Calculated bulk modulus, volume per atom and minimum optical phonon frequency of crystals of space group Cmmm

Calculated values of bulk modulus, volume per atom and minimum optical phonon frequency are given below for 7 crystals of space group Cmmm. All calculations used MACE-MPA-0 and were run in MACE 0.3.16.

\begin{tabular}{lrrr}
\hline
crystal & bulk modulus (GPa) & volume per atom (Å³) & min. optical phonon at Γ (cm⁻¹) \\
\hline
Mg3FeF8 & 86.5 & 11.822 & 95.23 \\
MgPdF4 & 91.0 & 13.029 & 64.02 \\
ZrTiSi2 & 114.8 & 16.377 & 61.46 \\
HgPt3O6 & 177.6 & 12.433 & 71.07 \\
AlGaFe4B4 & 198.8 & 8.817 & 142.04 \\
Co5Ir & 212.3 & 11.660 & 122.86 \\
NbMo & 250.4 & 16.785 & 175.36 \\
\hline
\end{tabular}

On the whole, crystals with a higher bulk modulus also have a higher minimum optical phonon frequency. This does not hold for every pair. ZrTiSi2 has the higher bulk modulus (114.8 GPa against 86.5 GPa for Mg3FeF8), yet its minimum optical phonon frequency is lower: 61.46 cm⁻¹ against 95.23 cm⁻¹. At the top of the range for bulk modulus is NbMo, with 250.4 GPa. At the bottom is Mg3FeF8, with 86.5 GPa.